### Films with (100) faces that contain germanium: electron affinity, ionisation energy and minimum direct gap

For 19 films with (100) faces that contain germanium, the electron affinity, ionisation energy and minimum direct gap were calculated with PBEsol using VASP, and the results are given below.

```json
[
  {"crystal": "GeTe(100)", "crystal structure": "–", "film": "12 Å, Ge at the surface", "electron affinity (eV)": 3.80, "ionisation energy (eV)": 4.25, "minimum direct gap (eV)": 0.5},
  {"crystal": "Ge5Sn(100)", "crystal structure": "I-4m2", "film": "6.2 Å, H-capped", "electron affinity (eV)": 3.65, "ionisation energy (eV)": 4.47, "minimum direct gap (eV)": 1.0},
  {"crystal": "Si2Ge(100)", "crystal structure": "C2/m", "film": "17.5 Å, H-capped", "electron affinity (eV)": 3.81, "ionisation energy (eV)": 4.48, "minimum direct gap (eV)": 0.7},
  {"crystal": "Ge2Sb2Te5(100)", "crystal structure": "P-1", "film": "10.2 Å", "electron affinity (eV)": 4.33, "ionisation energy (eV)": 4.51, "minimum direct gap (eV)": 0.4},
  {"crystal": "SiGe4(100)", "crystal structure": "C2/m", "film": "11.5 Å, H-capped", "electron affinity (eV)": 3.66, "ionisation energy (eV)": 4.55, "minimum direct gap (eV)": 1.1},
  {"crystal": "Si5Ge2C3(100)", "crystal structure": "C2", "film": "11.4 Å", "electron affinity (eV)": 4.28, "ionisation energy (eV)": 4.58, "minimum direct gap (eV)": 0.5},
  {"crystal": "Ge2Sn(100)", "crystal structure": "C2/m", "film": "6.3 Å, H-capped", "electron affinity (eV)": 3.85, "ionisation energy (eV)": 4.64, "minimum direct gap (eV)": 0.8},
  {"crystal": "Si5Ge(100)", "crystal structure": "Imm2", "film": "7.7 Å, H-capped", "electron affinity (eV)": 3.60, "ionisation energy (eV)": 4.68, "minimum direct gap (eV)": 1.1},
  {"crystal": "Sc2GeTe4(100)", "crystal structure": "I-4m2", "film": "11.7 Å", "electron affinity (eV)": 4.39, "ionisation energy (eV)": 4.85, "minimum direct gap (eV)": 0.7},
  {"crystal": "Zn2GeSnAs4(100)", "crystal structure": "I-4", "film": "5.7 Å", "electron affinity (eV)": 4.80, "ionisation energy (eV)": 4.97, "minimum direct gap (eV)": 0.2},
  {"crystal": "CdCu2GeSe4(100)", "crystal structure": "I-42m", "film": "8.6 Å", "electron affinity (eV)": 4.76, "ionisation energy (eV)": 5.49, "minimum direct gap (eV)": 0.8},
  {"crystal": "HgGeSe2(100)", "crystal structure": "Pmn2_1", "film": "3.9 Å", "electron affinity (eV)": 5.29, "ionisation energy (eV)": 5.53, "minimum direct gap (eV)": 0.6},
  {"crystal": "Ag2GeS3(100)", "crystal structure": "Cmc2_1", "film": "5.8 Å", "electron affinity (eV)": 4.19, "ionisation energy (eV)": 5.70, "minimum direct gap (eV)": 1.6},
  {"crystal": "ZnGeN2(100)", "crystal structure": "Pna2_1", "film": "5.5 Å", "electron affinity (eV)": 4.13, "ionisation energy (eV)": 5.73, "minimum direct gap (eV)": 1.7},
  {"crystal": "MgGeO3(100)", "crystal structure": "Pnma", "film": "10.3 Å", "electron affinity (eV)": 4.28, "ionisation energy (eV)": 6.38, "minimum direct gap (eV)": 2.2},
  {"crystal": "HfGeO4(100)", "crystal structure": "I-4m2", "film": "5.7 Å", "electron affinity (eV)": 3.83, "ionisation energy (eV)": 6.43, "minimum direct gap (eV)": 2.7},
  {"crystal": "TiGeO4(100)", "crystal structure": "Pmn2_1", "film": "8.7 Å", "electron affinity (eV)": 4.32, "ionisation energy (eV)": 6.48, "minimum direct gap (eV)": 2.2},
  {"crystal": "Zn2GeSn2O8(100)", "crystal structure": "C2/m", "film": "10.4 Å", "electron affinity (eV)": 5.34, "ionisation energy (eV)": 7.30, "minimum direct gap (eV)": 2.0},
  {"crystal": "SiGeO4(100)", "crystal structure": "Cmmm", "film": "6.1 Å", "electron affinity (eV)": 5.01, "ionisation energy (eV)": 8.21, "minimum direct gap (eV)": 3.2}
]
```

The largest minimum direct gap in the table belongs to SiGeO4(100), at 3.2 eV, and the smallest to Zn2GeSnAs4(100), at 0.2 eV. Crystals with a larger minimum direct gap mostly have a higher ionisation energy as well. The tendency does not hold for Ge5Sn(100) and Zn2GeSnAs4(100). Although the minimum direct gap of Ge5Sn(100), 1.0 eV, is larger than that of Zn2GeSnAs4(100), 0.2 eV, its ionisation energy of 4.47 eV is lower than the 4.97 eV of Zn2GeSnAs4(100). SiGe4(100) and HgGeSe2(100) also break the tendency: SiGe4(100) has the larger minimum direct gap (1.1 eV against 0.6 eV), yet its ionisation energy is lower (4.55 eV against 5.53 eV). Splitting the table gives a mean minimum direct gap of 2.5 eV for the 5 crystals that contain oxygen and 0.8 eV for all others.